The table lists the density and volume per atom of 9 crystals of space group P-3m1 that contain nitrogen, calculated with LDA in SIESTA.

| crystal | density (g/cm³) | volume per atom (Å³) |
|---|---|---|
| ScBN2 | 3.7 | 9.410 |
| ScAlN2 | 4.4 | 9.518 |
| Sc2BN3 | 4.4 | 9.030 |
| Ti2CN | 5.3 | 9.498 |
| ScGaN2 | 5.9 | 10.097 |
| ScInN2 | 6.7 | 11.628 |
| YGa5N6 | 7.1 | 10.101 |
| Hf5NbN6 | 13.4 | 11.023 |
| Hf3CN2 | 13.9 | 11.466 |

In most pairs of crystals, the one with the higher density also has the larger volume per atom. Compare Hf5NbN6 with ScInN2: Hf5NbN6 has the higher density (13.4 g/cm³ versus 6.7 g/cm³) but the smaller volume per atom (11.023 Å³ versus 11.628 Å³). To find the density, we divide the mean atomic mass (in u) by the volume per atom (in Å³) and multiply by 1.6605, which yields g/cm³. ScInN2 has the largest volume per atom in the table, 11.628 Å³, and Sc2BN3 the smallest, 9.030 Å³.